## Computed minimum direct gaps, crystals that contain zirconium

Here we list 7 crystals that contain zirconium together with their minimum direct gaps. The values are results of LDA calculations that we run in VASP. A relaxation with PBEsol provides the crystal structures for these calculations. We take the mean atomic mass from the formula, not from the calculations.

```
crystal            mean atomic mass (u)  minimum direct gap (eV)
ZrTi2Pb3O9 (Pmm2)                 63.50                      2.2
BaSrZrHfO6 (Pmmm)                 59.07                      3.4
Zr2HfSnO8 (Amm2)                  50.64                      3.0
Zr2HfGeO8 (Amm2)                  46.80                      2.6
Zr2HfSiO8 (Amm2)                  43.08                      3.5
ZrGeO4 (P4/nbm)                   37.98                      3.6
KScZr2O6 (Amm2)                   36.25                      3.7
```

As a rule, where the mean atomic mass is higher, the minimum direct gap is smaller. The tendency does not hold for BaSrZrHfO6 and Zr2HfGeO8. With 59.07 u against 46.80 u, BaSrZrHfO6 has the higher mean atomic mass, yet its minimum direct gap (3.4 eV) is larger than that of Zr2HfGeO8 (2.6 eV). Along Zr2HfSiO8 3.5 eV, Zr2HfGeO8 2.6 eV, Zr2HfSnO8 3.0 eV, where one element moves down its group, the minimum direct gap goes up at some steps and down at others.